The maximum gap near the Fermi level and substitution energy shown here for 6 silicon-doped crystals are calculated values. VASP 6.6.1 was used, with PBE as the method.

| crystal | crystal structure | defect | max. gap near the Fermi level (eV) | substitution energy (eV) |
|---|---|---|---|---|
| Mg2As2O7 | C2/m | Si-doped, cell of 33 atoms | 3.020 | −2.8 |
| Ge3N4 | P6_3/m | Si-doped, cell of 28 atoms | 2.076 | −2.4 |
| AlGa2N3 | P6_3mc | Si-doped, cell of 36 atoms | 1.962 | 0.4 |
| GaInP2 | Pmn2_1 | Si-doped, −2.25% biaxial strain in the (001) plane, cell of 32 atoms | 0.803 | 1.4 |
| Al2Ga3As2P3 | Cm | Si-doped, cell of 30 atoms | 1.322 | 1.9 |
| Ca2HN | P-3m1 | Si-doped, cell of 36 atoms | 0.633 | 4.4 |

Maximum gap near the Fermi level and substitution energy tend to run in opposite directions: where the maximum gap near the Fermi level is larger, the substitution energy is mostly lower. This does not hold for every pair. Si-doped Al2Ga3As2P3 has a larger maximum gap near the Fermi level than Si-doped GaInP2 (1.322 eV against 0.803 eV), but a higher substitution energy (1.9 eV against 1.4 eV). Of all crystals in the table, Si-doped Ca2HN has the smallest maximum gap near the Fermi level (0.633 eV) and Si-doped Mg2As2O7 the largest (3.020 eV).

All defects are taken as neutral. Their energies are given for atoms exchanged with the pure elements.